Here we give calculated mean nearest-neighbour distance, density of states near the Fermi level and net spin moment per atom for 8 films that contain nickel. All values come from PBEsol runs in GPAW.

```json
[
  {"crystal": "FeNiB2(010)", "crystal structure": "–", "film": "7 Å, Fe at the surface", "mean nearest-neighbour distance (Å)": 1.9252, "DOS within 0.2 eV of the Fermi level (states/eV per atom)": 0.6, "net moment per atom (μB)": 0.29},
  {"crystal": "FeNiAs2(11-20)", "crystal structure": "–", "film": "7 Å, Fe at the surface", "mean nearest-neighbour distance (Å)": 2.3471, "DOS within 0.2 eV of the Fermi level (states/eV per atom)": 0.8, "net moment per atom (μB)": 0.34},
  {"crystal": "Mn2Fe3Ni5B10(010)", "crystal structure": "–", "film": "7 Å, Mn at the surface", "mean nearest-neighbour distance (Å)": 1.9224, "DOS within 0.2 eV of the Fermi level (states/eV per atom)": 0.5, "net moment per atom (μB)": 0.38},
  {"crystal": "Mg3Ni2O5(110)", "crystal structure": "–", "film": "7 Å, Ni at the surface", "mean nearest-neighbour distance (Å)": 2.0202, "DOS within 0.2 eV of the Fermi level (states/eV per atom)": 0.5, "net moment per atom (μB)": 0.40},
  {"crystal": "MnNiTe2(10-10)", "crystal structure": "P-3m1", "film": "13.9 Å", "mean nearest-neighbour distance (Å)": 2.6115, "DOS within 0.2 eV of the Fermi level (states/eV per atom)": 0.5, "net moment per atom (μB)": 0.82},
  {"crystal": "CoNi2(0001)", "crystal structure": "P-3m1", "film": "18.0 Å", "mean nearest-neighbour distance (Å)": 2.4375, "DOS within 0.2 eV of the Fermi level (states/eV per atom)": 1.2, "net moment per atom (μB)": 1.02},
  {"crystal": "CoNi(11-20)", "crystal structure": "R-3m", "film": "4.9 Å", "mean nearest-neighbour distance (Å)": 2.3670, "DOS within 0.2 eV of the Fermi level (states/eV per atom)": 1.4, "net moment per atom (μB)": 1.25},
  {"crystal": "MnFeNiPd(110)", "crystal structure": "Pmm2", "film": "8.5 Å", "mean nearest-neighbour distance (Å)": 2.4461, "DOS within 0.2 eV of the Fermi level (states/eV per atom)": 0.8, "net moment per atom (μB)": 1.94}
]
```

The largest net spin moment per atom in the table belongs to MnFeNiPd(110) (1.94 μB), the smallest to FeNiB2(010) (0.29 μB). Looking across the table, net spin moment per atom and mean nearest-neighbour distance mostly move together, a larger net spin moment per atom usually meaning a larger mean nearest-neighbour distance. CoNi(11-20) runs against this trend: its net spin moment per atom is larger than that of MnNiTe2(10-10) (1.25 μB against 0.82 μB), yet its mean nearest-neighbour distance, at 2.3670 Å, is smaller than the 2.6115 Å of MnNiTe2(10-10).